Listed below are the density, maximum zone-centre phonon frequency without LO shift and minimum optical phonon frequency of 14 crystals that contain gold. All values were obtained from calculations with PBE in GPAW 26.7.0.

\begin{tabular}{lrrrr}
\hline
crystal & structure & density (g/cm³) & max. phonon at Γ, no LO shift (cm⁻¹) & min. optical phonon at Γ (cm⁻¹) \\
\hline
NaAuCl2 & P3m1 & 4.27 & 223 & -45 \\
NaAuBr3 & C2/m & 4.73 & 224 & 23 \\
Ag3AuCl4 & P-43m & 4.96 & 197 & -29 \\
Cs2InAuBr6 & Fm-3m & 5.01 & 142 & -28 \\
CuAuHgI4 & P222 & 6.12 & 128 & 19 \\
CuAuI2 & P3m1 & 6.71 & 136 & 18 \\
InAuTe2 & P3m1 & 6.76 & 160 & 24 \\
Cu3AuSO & R3m & 6.78 & 574 & 23 \\
Mg2AuGe & F-43m & 6.89 & 239 & 52 \\
YAlAu & half-Heusler & 7.21 & 203 & 134 \\
NaAu2 & cubic Laves & 10.93 & 194 & 53 \\
Cd2AgAu & Heusler & 11.40 & 118 & 75 \\
InAgAu3 & P3m1 & 12.78 & 144 & 48 \\
MnAu2 & I4/mmm & 14.58 & 175 & 103 \\
\hline
\end{tabular}

MnAu2 is found to have the highest density in the table (14.58 g/cm³), while NaAuCl2 has the lowest (4.27 g/cm³). For most entries, a higher minimum optical phonon frequency is accompanied by a higher density. An exception is found in YAlAu and InAgAu3: YAlAu has the higher minimum optical phonon frequency of the two (134 cm⁻¹ against 48 cm⁻¹), yet its density is lower than that of InAgAu3 (7.21 g/cm³ against 12.78 g/cm³). PBE usually gives volumes slightly larger than measured, and hence densities slightly too low. In the table of phonon frequencies, imaginary frequencies are listed as negative numbers. Where they are present, the structure is taken to be unstable in the given form. No statement on whether all of these crystals can be made follows from calculations of this kind, and some of them exist only on paper.